# Calculated elastic constant C11 and Young's modulus of crystals of three elements

Calculations with PBE+D3(BJ) in the unnamed code were made for 11 crystals of three elements, and the elastic constant C11 and Young's modulus obtained from them are listed below.

```
crystal          C11 (GPa)  Young's modulus (GPa)
GaAgO2 (P4/mmm)        267                  66.90
GaInS2 (P6_3mc)         88                  46.05
Sn2Se3S (P3m1)         108                  51.10
TiBiO3 (R-3)            79                  60.42
VSeS (P3m1)            151                  89.43
Zr2Se3S (P3m1)         115                  63.89
HfTiTe4 (P-3m1)         81                  62.88
MoPI (P6_3mc)          175                 138.06
NbReS4 (P-6m2)         123                  67.76
Zr2CS2 (I4/mmm)        277                  90.15
Sc2TeSe (P3m1)          98                  73.13
```

As a tendency, the elastic constant C11 increased along with the Young's modulus across the table. This did not hold for TiBiO3 and GaInS2. The Young's modulus of TiBiO3 was higher (60.42 GPa against 46.05 GPa), while its elastic constant C11 was lower (79 GPa against 88 GPa). The tendency was likewise broken by VSeS when set beside GaAgO2. Its Young's modulus was higher, 89.43 GPa as opposed to 66.90 GPa for GaAgO2, while its elastic constant C11 was lower, 151 GPa as opposed to 267 GPa. The Young's modulus ranged from 46.05 GPa for GaInS2 to 138.06 GPa for MoPI.